Values for band gaps of 12 crystals that contain magnesium come from LDA calculations run in Quantum ESPRESSO. The crystal structures used here were relaxed with PBE first. The mean atomic mass is not a computed result, it follows from the formula.

```json
[
  {"crystal": "Mg2ZnS3", "structure": "P3m1", "band gap (eV)": 2.3, "mean atomic mass (u)": 35},
  {"crystal": "MgZnO2", "structure": "P3m1", "band gap (eV)": 1.7, "mean atomic mass (u)": 30},
  {"crystal": "Ba2MgTeO6", "structure": "Fm-3m", "band gap (eV)": 1.6, "mean atomic mass (u)": 52},
  {"crystal": "MgCd2S3", "structure": "P6_3mc", "band gap (eV)": 1.3, "mean atomic mass (u)": 58},
  {"crystal": "MgZn5O6", "structure": "Cm", "band gap (eV)": 1.0, "mean atomic mass (u)": 37},
  {"crystal": "MgZn2CdTe4", "structure": "Cm", "band gap (eV)": 0.9, "mean atomic mass (u)": 97},
  {"crystal": "Mg2Pb3Se5", "structure": "I4/mmm", "band gap (eV)": 0.6, "mean atomic mass (u)": 107},
  {"crystal": "Na4MgTe2Cl2", "structure": "I4/mmm", "band gap (eV)": 0.5, "mean atomic mass (u)": 49},
  {"crystal": "MgCd2O3", "structure": "P-3m1", "band gap (eV)": 0.5, "mean atomic mass (u)": 50},
  {"crystal": "LiMgCo12P8", "structure": "P-6m2", "band gap (eV)": 0.0, "mean atomic mass (u)": 45},
  {"crystal": "MgGeN2", "structure": "P-6m2", "band gap (eV)": 0.0, "mean atomic mass (u)": 31},
  {"crystal": "Mg4CoO5", "structure": "Immm", "band gap (eV)": 0.0, "mean atomic mass (u)": 24}
]
```

The 4 crystals that contain zinc have a mean band gap of 1.5 eV, the others 0.6 eV. The mean atomic mass says little about the band gap here.